We calculate the minimum direct gap and surface energy of 7 films that contain fluorine with PBEsol+D3(BJ), using SIESTA, and collect the results in the table below.

| crystal | crystal structure | film | minimum direct gap (eV) | surface energy (J/m²) |
|---|---|---|---|---|
| LuOF(0001) | R-3m | 12.4 Å | 4.8 | 1.6 |
| SrF2(111) | fluorite | 16.6 Å | 6.9 | 0.7 |
| RbLaF4(11-20) | R-3m | 6.2 Å | 6.0 | 0.7 |
| ZnHgF4(100) | Cmmm | 7.0 Å | 2.2 | 0.6 |
| KSbF6(001) | Fm-3m | 9.0 Å | 4.8 | 0.1 |
| LaOF(0001) | R-3m | 20.1 Å | 4.1 | 1.3 |
| LaAgF4(11-20) | R-3m | 6.2 Å | 2.9 | 0.8 |

The surface energy ranges from 0.1 J/m² for KSbF6(001) up to 1.6 J/m² for LuOF(0001). If you sort by surface energy, the minimum direct gaps come out with no clear pattern.